Volume per atom, formation energy and density of crystals that contain molybdenum

For 10 crystals that contain molybdenum, the volume per atom, formation energy and density were calculated with r2SCAN, using the unnamed plane-wave code. The values are given in the table below. It should be noted that the mean atomic mass is taken from the formula rather than from the calculations.

```
crystal             mean atomic mass (u)  volume per atom (Å³)  formation energy (eV/atom)  density (g/cm³)
NiMoO4 (Cmcm)                      36.44                12.497                       −1.83             4.84
WMoB8 (Pmmn)                       36.63                 8.516                       −0.15             7.14
Al5Mo (R-3c)                       38.48                15.154                       −0.26             4.22
HfW2MoO8 (P2/m)                    64.18                11.535                       −2.35             9.24
WMo2N3 (Cmc2_1)                    69.63                 9.992                       −0.41            11.57
HfWMoC2 (R3m)                      96.46                12.639                       −0.25            12.67
Ru3Mo (P6_3/mmc)                   99.79                13.974                       −0.05            11.86
TaNb4Mo5 (P4/mmm)                 103.23                16.667                       −0.15            10.29
TaPtMo2 (P4_2/mmc)                141.98                16.060                       −0.22            14.68
Au7Mo (Im-3m)                     184.34                17.799                        0.24            17.20
```

Au7Mo is found to have the largest volume per atom in the table (17.799 Å³), while WMoB8 has the smallest (8.516 Å³). A larger volume per atom tends to go with a higher mean atomic mass in this table. This does not hold for NiMoO4 and WMo2N3. The volume per atom of NiMoO4 is larger (12.497 Å³ against 9.992 Å³), but its mean atomic mass is lower (36.44 u against 69.63 u). Similarly, the tendency is not reproduced in the comparison of Al5Mo with HfWMoC2. Of the two, Al5Mo has the larger volume per atom (15.154 Å³, compared with 12.639 Å³ for HfWMoC2), while its mean atomic mass (38.48 u) is lower than that of HfWMoC2 (96.46 u). Taken together, the 4 crystals that contain tungsten give a mean volume per atom of 10.671 Å³, the remaining ones a mean of 15.358 Å³.